## Point defects in crystals that contain arsenic, outward shift of the neighbours and maximum shift of a host atom

Listed below are outward shift of the neighbours and maximum shift of a host atom of 13 point defects in crystals that contain arsenic. All values were calculated with MACE-MPA-0 using MACE.

```
crystal        crystal structure                                                                   defect  mean outward shift of neighbours (Å)  max. shift of a host atom (Å)
Cu3AsS4                    P-43m                                              S vacancy, cell of 31 atoms                                  0.42                           0.63
K4BeAsP                      R3m                                       Be-on-P antisite, cell of 28 atoms                                  0.15                           0.15
Al4GaAs5                    Imm2                        As-on-Al antisite (site 2 of 2), cell of 30 atoms                                  0.07                           0.07
Al4Ga2Sb3As2P                 Pm                        Al-on-As antisite (site 2 of 2), cell of 48 atoms                                  0.05                           0.10
ZrAs                   rock salt                                             As vacancy, cell of 31 atoms                                  0.05                           0.05
AlGa3In2As6                   Cm                        Al-on-As antisite (site 6 of 6), cell of 24 atoms                                  0.02                           0.08
Ti2AlPt2As                Pmn2_1  Al-on-Ti antisite (next to 2 Al, 3 As, 6 Pt and 4 Ti), cell of 24 atoms                                  0.00                           0.09
B3SbAsP                     P3m1                       B vacancy (next to 1 As and 3 P), cell of 23 atoms                                 -0.02                           0.21
Nb4AsP3                     Pmm2                               Nb vacancy (site 1 of 4), cell of 31 atoms                                 -0.04                           0.05
Ga4As3P                     Amm2                P-on-Ga antisite (next to 2 As and 2 P), cell of 32 atoms                                 -0.04                           0.08
Al2AsP                      P3m1                P-on-Al antisite (next to 3 As and 1 P), cell of 36 atoms                                 -0.07                           0.11
AlAs                    wurtzite                                             As vacancy, cell of 35 atoms                                 -0.30                           0.31
In4As3P                     P3m1                               As vacancy (site 2 of 3), cell of 31 atoms                                 -0.45                           0.59
```

The largest outward shift of the neighbours is that of the S vacancy in Cu3AsS4, at 0.42 Å, and the smallest is that of the As vacancy in In4As3P, at -0.45 Å. Outward shift of the neighbours and maximum shift of a host atom show no clear relation in this table.